Below are 16 crystals that contain zinc with their band gap and effective electron mass, each calculated in VASP using mBJ. All structures were relaxed with PBEsol before these calculations.

```
crystal            band gap (eV)  electron mass (mₑ)
ZnCd4Te5 (R3m)               1.8                 0.2
MgZn3Se4 (P-43m)             3.0                 0.2
ZnHgPI (Pmm2)                2.1                 0.2
ZnS (R3m)                    3.8                 0.3
Zn2CdS3 (P3m1)               3.0                 0.3
MgZn3Hg2S6 (Cm)              2.1                 0.3
MgZnCd2S4 (P3m1)             2.9                 0.3
MgZn2Cd3O6 (Cm)              2.2                 0.3
Mg6ZnSe7 (R-3m)              2.1                 0.4
Mg2ZnO3 (I4/mmm)             4.2                 0.4
Mg3ZnSi2O8 (R-3m)            5.6                 0.4
MgZnAl4O8 (F-43m)            6.2                 0.4
ZnBeO2 (I-42d)               4.6                 0.4
HfZnO3 (R-3c)                5.5                 0.5
ZnBe6CdO8 (Imm2)             4.6                 0.5
MgZnFeH6 (F-43m)             3.1                 1.1
```

A larger effective electron mass mostly goes with a larger band gap. Exceptions exist, among them Mg6ZnSe7 and ZnS. The effective electron mass of Mg6ZnSe7 is larger (0.4 mₑ versus 0.3 mₑ), while its band gap is smaller (2.1 eV versus 3.8 eV).

Crystals that contain oxygen (7 in the table) average 4.7 eV in band gap, against 2.7 eV for the others. Of all entries, ZnCd4Te5 shows the smallest band gap, 1.8 eV, and MgZnAl4O8 the largest band gap, 6.2 eV.